## Films with (11-20) faces compared by band gap and ionisation energy

This section collects band gap and ionisation energy for 13 films with (11-20) faces. The values are results of revPBE+D3(BJ) calculations carried out with VASP. The crystal structures used here had been relaxed beforehand with PBE.

```json
[
  {"crystal": "AlBAs2(11-20)", "crystal structure": "R3m", "film": "9.3 Å", "band gap (eV)": 0.458, "ionisation energy (eV)": 4.84},
  {"crystal": "Ge3Sn(11-20)", "crystal structure": "R3m", "film": "8.5 Å, H-capped", "band gap (eV)": 0.718, "ionisation energy (eV)": 4.45},
  {"crystal": "CaAl2Ge2(11-20)", "crystal structure": "P-3m1", "film": "4.2 Å", "band gap (eV)": 0.792, "ionisation energy (eV)": 4.28},
  {"crystal": "GaIn2SbAs2(11-20)", "crystal structure": "P3m1", "film": "8.8 Å", "band gap (eV)": 0.837, "ionisation energy (eV)": 4.70},
  {"crystal": "AlGaCu2O4(11-20)", "crystal structure": "P-3m1", "film": "7.4 Å", "band gap (eV)": 0.911, "ionisation energy (eV)": 4.58},
  {"crystal": "In2SbP(11-20)", "crystal structure": "R3m", "film": "8.9 Å", "band gap (eV)": 0.914, "ionisation energy (eV)": 4.76},
  {"crystal": "GaAlAs2(11-20)", "crystal structure": "R3m", "film": "12.2 Å", "band gap (eV)": 1.040, "ionisation energy (eV)": 5.05},
  {"crystal": "AlGaInAs3(11-20)", "crystal structure": "P3m1", "film": "8.3 Å", "band gap (eV)": 1.218, "ionisation energy (eV)": 5.00},
  {"crystal": "Cd2SeS(11-20)", "crystal structure": "P3m1", "film": "8.6 Å", "band gap (eV)": 1.792, "ionisation energy (eV)": 5.89},
  {"crystal": "AlInAs2(11-20)", "crystal structure": "R3m", "film": "4.2 Å", "band gap (eV)": 1.806, "ionisation energy (eV)": 5.30},
  {"crystal": "Zn2SeS(11-20)", "crystal structure": "R3m", "film": "7.9 Å", "band gap (eV)": 2.217, "ionisation energy (eV)": 5.81},
  {"crystal": "MgCdSeS(11-20)", "crystal structure": "R3m", "film": "8.4 Å", "band gap (eV)": 2.272, "ionisation energy (eV)": 6.08},
  {"crystal": "MgZnSeS(11-20)", "crystal structure": "P3m1", "film": "8.1 Å", "band gap (eV)": 2.702, "ionisation energy (eV)": 6.08}
]
```

Crystals that contain selenium, of which there are 4, show a mean ionisation energy of 5.96 eV, while the other crystals average 4.77 eV. When the crystals are compared pairwise, the one with the larger band gap mostly has the higher ionisation energy too. Against this trend, AlGaCu2O4(11-20) has a larger band gap than AlBAs2(11-20) (0.911 eV versus 0.458 eV), and still the ionisation energy of AlGaCu2O4(11-20) is lower: 4.58 eV against 4.84 eV.